Calculations with LDA in SIESTA gave the change in volume per atom and density of states near the Fermi level of the 9 point defects in crystals that contain tin listed here.

| crystal | crystal structure | defect | change in volume (%) | DOS within 0.4 eV of the Fermi level (states/eV per atom) |
|---|---|---|---|---|
| Si5Ge4Sn | R3m | 25% Sb | 5.293 | 0.35 |
| CuPd2Sn | Pmmm | 12.5% Au | 1.615 | 0.45 |
| Ge7Sn3 | Cm | 16.7% Sb | 1.345 | 0.16 |
| GeSn | zinc blende | 25% In | −0.318 | 0.30 |
| Si3Sn | C2/m | 12.5% Ga | −1.756 | 0.16 |
| Ni3Sn2S2 | R-3m | 25% As | −1.960 | 0.48 |
| Mg6SnAs | Amm2 | 8.33% Ag | −2.943 | 0.35 |
| SnO | P4/nmm | 25% In | −3.304 | 0.17 |
| SiSn | R-3m | 25% Al | −5.442 | 0.24 |

The change in volume per atom ranged from −5.442 % for SiSn with 25% Al to 5.293 % for Si5Ge4Sn with 25% Sb. In these data, the density of states near the Fermi level did not follow the change in volume per atom in any recognisable way.